For 6 crystals that contain chlorine, the table gives minimum optical phonon frequency and shear modulus. The values come from PBE calculations that I run in ABINIT 10.8.3. The column with the mean atomic mass needs no calculation beyond the formula.

```
crystal             min. optical phonon at Γ (cm⁻¹)  mean atomic mass (u)  shear modulus (GPa)
Li6BrClO2 (P4/mmm)                           106.67                  18.9                 36.9
CsKICl (R3m)                                  48.56                  83.6                  5.5
Na3I2Cl (P-3m1)                               42.26                  59.7                  9.2
Cs2HfCl6 (Fm-3m)                              30.62                  73.0                  4.2
CsRbICl (P4mm)                                25.03                  95.2                  4.2
K2HfCl6 (Fm-3m)                              −46.06                  52.2                  5.6
```

The mean shear modulus is 4.6 GPa among the crystals that contain caesium (there are 3) and 17.2 GPa among the others. As a rule, though not a strict one, a crystal with a higher mean atomic mass has a lower shear modulus. CsKICl and Cs2HfCl6 go against this: CsKICl has the higher mean atomic mass (83.6 u against 73.0 u), yet its shear modulus is higher, 5.5 GPa against 4.2 GPa.

Some frequencies in the table carry a minus sign. These are imaginary frequencies, and they show that the structure is not stable in this form.